The table below lists the mean nearest-neighbour distance and formation energy of 9 crystals that contain titanium. All values were calculated with LDA in SIESTA.

```
crystal	structure	mean nearest-neighbour distance (Å)	formation energy (eV/atom)
TiTa2W	Heusler	2.765	-0.0377
Ti2In	I4/mmm	2.823	-0.1873
TiAg4Se4	I-42m	2.503	-0.2589
TiNbRu2	P4/mmm	2.637	-0.4834
Hf3TiH8	I4/mmm	1.946	-0.7724
HfTi3Si4	Pm	2.476	-0.8715
ZrTi3S8	P2/m	2.416	-1.6317
HfTi3N4	Pm-3m	2.136	-2.3832
TiBrO	Pmmn	2.170	-2.6498
```

Of the crystals in the table, TiTa2W has the highest formation energy, at -0.0377 eV/atom, and TiBrO has the lowest formation energy, at -2.6498 eV/atom. There is a general tendency for the formation energy and the mean nearest-neighbour distance to rise together, so a higher formation energy usually comes with a larger mean nearest-neighbour distance. Hf3TiH8 departs from this tendency: its formation energy is higher than that of ZrTi3S8 (-0.7724 eV/atom against -1.6317 eV/atom), yet its mean nearest-neighbour distance is smaller (1.946 Å against 2.416 Å).